## Films with (10-10) faces compared by electron affinity, band gap, surface energy and mean nearest-neighbour distance

Listed here are 7 films with (10-10) faces with their electron affinity, band gap, surface energy and mean nearest-neighbour distance, all calculated at the PBE+D3(BJ) level using CP2K.

```
crystal               crystal structure    film  electron affinity (eV)  band gap (eV)  surface energy (J/m²)  mean nearest-neighbour distance (Å)
Al2GaB3P3N3(10-10)                 P31m   4.8 Å                    4.01            1.6                   1.78                               1.6900
ZnO(10-10)                     wurtzite   8.4 Å                    4.84            1.1                   1.13                               1.9248
SnO2(10-10)                      P3_121   7.6 Å                    5.82            1.1                   0.97                               1.9977
AlGa2In3As3P3(10-10)               P31m   6.2 Å                    4.31            0.9                   0.66                               2.4469
CdS(10-10)                     wurtzite  10.7 Å                    4.43            1.5                   0.51                               2.5029
CdSe(10-10)                    wurtzite   7.5 Å                    4.27            1.4                   0.40                               2.6079
LiCl(10-10)                    wurtzite  10.2 Å                    1.81            5.8                   0.38                               2.2947
```

Crystals with a larger electron affinity tend to have a smaller band gap. The tendency does not hold for ZnO(10-10) against AlGa2In3As3P3(10-10): the electron affinity is larger for ZnO(10-10) (4.84 eV against 4.31 eV), whereas its band gap is larger (1.1 eV against 0.9 eV).